Density of states near the Fermi level and substitution energy of point defects in crystals that contain iron

Below are the calculated density of states near the Fermi level and substitution energy of 9 point defects in crystals that contain iron. The calculations used PBE as implemented in VASP.

```
crystal    crystal structure                      defect  DOS within 0.4 eV of the Fermi level (states/eV per atom)  substitution energy (eV)
FeCoPd2                 Pmmm  Ga-doped, cell of 32 atoms                                                      0.996                      -1.0
FeNi4                   I4/m  Pt-doped, cell of 30 atoms                                                      1.171                      -0.2
TiFeSb          half-Heusler  Nb-doped, cell of 24 atoms                                                      0.869                       0.1
Fe2CoNiB4                 Pm  Mo-doped, cell of 32 atoms                                                      0.582                       0.7
AlFe               CsCl type  Zn-doped, cell of 32 atoms                                                      1.088                       1.2
SrFeCO2               P4/mmm  Ni-doped, cell of 30 atoms                                                      0.395                       1.2
VFeB2                   Amm2  Pt-doped, cell of 28 atoms                                                      0.585                       1.3
Li2Fe2AsP               P4mm   C-doped, cell of 24 atoms                                                      0.514                       1.9
FeNiB2                Pmn2_1   C-doped, cell of 32 atoms                                                      0.536                       1.9
```

Of all the entries, Pt-doped FeNi4 reaches the highest density of states near the Fermi level and Ni-doped SrFeCO2 the lowest, with 1.171 states/eV per atom and 0.395 states/eV per atom respectively. There is a general tendency for a higher density of states near the Fermi level to go with a lower substitution energy.

A departure from this pattern is seen for Zn-doped AlFe and Nb-doped TiFeSb. Their densities of states near the Fermi level are 1.088 states/eV per atom and 0.869 states/eV per atom, so Zn-doped AlFe has the higher density of states near the Fermi level, but the substitution energies are 1.2 eV and 0.1 eV, so the substitution energy of Zn-doped AlFe is higher. The mean density of states near the Fermi level is 0.568 states/eV per atom for the 3 crystals that contain boron and 0.839 states/eV per atom for all other entries.

The defects are neutral, and their energies are for atoms exchanged with the pure elements.